What follows are the calculated band gap, mean nearest-neighbour distance and density of 12 crystals of space group R3m that contain tellurium. The method was optB86b-vdW, and the program was VASP.

\begin{tabular}{lrrr}
\hline
crystal & band gap (eV) & mean nearest-neighbour distance (Å) & density (g/cm³) \\
\hline
MoTeS & 0.463 & 2.53 & 6.73 \\
WTeS & 0.634 & 2.53 & 8.96 \\
NiTe & 0.000 & 2.54 & 8.10 \\
MoTeSe & 0.688 & 2.61 & 7.36 \\
ZnSnTe2 & 0.271 & 2.72 & 5.54 \\
Ge2TeS & 0.557 & 2.73 & 5.33 \\
InTe & 0.154 & 2.83 & 5.61 \\
InBiTeSe2 & 0.373 & 2.90 & 6.91 \\
Bi4Te3S3 & 0.319 & 2.97 & 7.29 \\
La4Te3S3 & 0.881 & 3.02 & 5.20 \\
SnBiSbTe4 & 0.243 & 3.10 & 6.85 \\
Bi2Te3 & 0.218 & 3.11 & 7.57 \\
\hline
\end{tabular}

The density is highest for WTeS (8.96 g/cm³) and lowest for La4Te3S3 (5.20 g/cm³). Sorting the crystals by density does not sort them by mean nearest-neighbour distance in any recognisable way.